**Mean nearest-neighbour distance and elastic constant C44 of crystals of the CsCl type**

For 7 crystals of the CsCl type I computed the mean nearest-neighbour distance and elastic constant C44 with MACE-MPA-0. The calculations were carried out in MACE 0.3.16, and the table summarizes the results.

\begin{tabular}{lrr}
\hline
crystal & mean nearest-neighbour distance (Å) & C44 (GPa) \\
\hline
HfRu & 2.8095 & 75 \\
ZnNi & 2.5030 & 104 \\
CaY & 3.6167 & 26 \\
RuSi & 2.5400 & 90 \\
InSb & 3.2856 & 7 \\
HfCo & 2.7263 & 55 \\
InMo & 2.8940 & 73 \\
\hline
\end{tabular}

The mean nearest-neighbour distance and the elastic constant C44 broadly run against each other in this table. A larger mean nearest-neighbour distance usually comes with a lower elastic constant C44. This does not hold for HfRu and HfCo. Although HfRu has the larger mean nearest-neighbour distance (2.8095 Å against 2.7263 Å), its elastic constant C44 (75 GPa) is higher than that of HfCo (55 GPa). The mean nearest-neighbour distance ranges from 2.5030 Å for ZnNi to 3.6167 Å for CaY.